# Survey of densities of states near the Fermi level in crystals that contain oxygen

For this screening we calculated the densities of states near the Fermi level of 13 crystals that contain oxygen using PBE as implemented in Quantum ESPRESSO 7.5, and the results are collected in the table. Before these calculations, all structures had been relaxed with LDA. Unlike the other columns, the mean atomic mass is taken straight from the formula.

<table>
<tr><th>crystal</th><th>structure</th><th>DOS within 0.2 eV of the Fermi level (states/eV per atom)</th><th>mean atomic mass (u)</th></tr>
<tr><td>Ru2SnPbO6</td><td>P4/mmm</td><td>0.958</td><td>62.4</td></tr>
<tr><td>TiIrO3</td><td>R3c</td><td>0.912</td><td>57.6</td></tr>
<tr><td>RuAsO3</td><td>R3m</td><td>0.617</td><td>44.8</td></tr>
<tr><td>Ba6PtSnO2</td><td>P4/mmm</td><td>0.554</td><td>117.0</td></tr>
<tr><td>VAuC2O6</td><td>R-3</td><td>0.520</td><td>36.8</td></tr>
<tr><td>VCoO4</td><td>Cmmm</td><td>0.463</td><td>29.0</td></tr>
<tr><td>La2ScTiO6</td><td>P4/mmm</td><td>0.392</td><td>46.7</td></tr>
<tr><td>BaSrNb2O6</td><td>Fm-3m</td><td>0.242</td><td>50.7</td></tr>
<tr><td>Ba2TiNbO6</td><td>P4/mmm</td><td>0.217</td><td>51.1</td></tr>
<tr><td>CaCuO2</td><td>P4/mmm</td><td>0.172</td><td>33.9</td></tr>
<tr><td>Ca2TaBiO6</td><td>P4/mmm</td><td>0.120</td><td>56.6</td></tr>
<tr><td>Sr2TaBiO6</td><td>P4/mmm</td><td>0.111</td><td>66.1</td></tr>
<tr><td>Ba2TaBiO6</td><td>P4/mmm</td><td>0.103</td><td>76.1</td></tr>
</table>

Sorting by mean atomic mass leaves the density of states near the Fermi level without a clear pattern. At the top of the range, the density of states near the Fermi level of Ru2SnPbO6 is highest, at 0.958 states/eV per atom. At the bottom sits Ba2TaBiO6, with 0.103 states/eV per atom.